**Crystals that contain oxygen, computed shear modulus, elastic constant C11 and lattice thermal conductivity at 300 K**

For 6 crystals that contain oxygen, the shear modulus, elastic constant C11 and lattice thermal conductivity at 300 K were calculated in UPET with PET-MAD-S 1.6+D3(BJ). The results are tabulated here.

| crystal | structure | shear modulus (GPa) | C11 (GPa) | lattice thermal conductivity at 300 K (W/(m K)) |
|---|---|---|---|---|
| ScInO3 | R32 | 77.5 | 308.7 | 11.9 |
| SrO | rock salt | 61.1 | 187.2 | 15.1 |
| CaAlPO | P6_3mc | 50.3 | 160.6 | 12.6 |
| CaAlAsO | P6_3mc | 48.0 | 148.3 | 9.8 |
| CaAlSbO | P6_3mc | 37.2 | 118.3 | 4.7 |
| CaAlBiO | P6_3mc | 33.4 | 111.3 | 4.3 |

Of all entries, SrO shows the highest lattice thermal conductivity at 300 K (15.1 W/(m K)) and CaAlBiO the lowest lattice thermal conductivity at 300 K (4.3 W/(m K)). A higher lattice thermal conductivity at 300 K mostly goes with a higher shear modulus in this table. SrO runs against this: its lattice thermal conductivity at 300 K is higher than that of ScInO3 (15.1 W/(m K) against 11.9 W/(m K)), yet its shear modulus is lower (61.1 GPa against 77.5 GPa). CaAlPO 12.6 W/(m K), CaAlAsO 9.8 W/(m K), CaAlSbO 4.7 W/(m K), CaAlBiO 4.3 W/(m K): one element replaced down the group, the lattice thermal conductivity at 300 K down at each step. These calculations do not show whether all of these crystals can be made. Some exist only on paper.